# Survey of crystals that contain boron: band gap, shear modulus, elastic constant C11 and bulk modulus

This table gives calculated band gap, shear modulus, elastic constant C11 and bulk modulus for 12 crystals that contain boron. The method is r2SCAN+rVV10, and the program is VASP.

```
crystal         band gap (eV)  shear modulus (GPa)  C11 (GPa)  bulk modulus (GPa)
VB2 (P6/mmm)            0.000                259.2      727.1               299.7
HfB2 (P6/mmm)           0.000                258.7      633.8               264.2
TaB2 (P6/mmm)           0.000                205.8      621.3               319.1
NbB2 (P6/mmm)           0.000                204.0      603.7               299.1
BN (R3m)                4.613                103.2      938.2               148.1
YB6 (Pm-3m)             0.000                 87.0      483.5               181.2
Sc3PbB (Pm-3m)          0.000                 73.0      200.5                85.2
BPO4 (I-4)              8.256                 66.3      159.9                66.6
LuB6 (Pm-3m)            0.000                 65.4      468.1               182.2
BP (P-6m2)              0.839                 46.9      416.6                71.2
BAsO4 (I-4)             5.323                 45.3      124.3                59.4
BAs (P-6m2)             0.737                 40.2      356.4                62.5
```

The bulk modulus ranges from 59.4 GPa for BAsO4 to 319.1 GPa for TaB2. There is a tendency for the bulk modulus to be higher in crystals whose shear modulus is higher. Compare BN with LuB6: a higher shear modulus for BN (103.2 GPa against 65.4 GPa) comes with a lower bulk modulus (148.1 GPa against 182.2 GPa). In the series VB2 299.7 GPa, NbB2 299.1 GPa, TaB2 319.1 GPa, only one element changes, moving down its group, yet the bulk modulus goes up at some steps and down at others.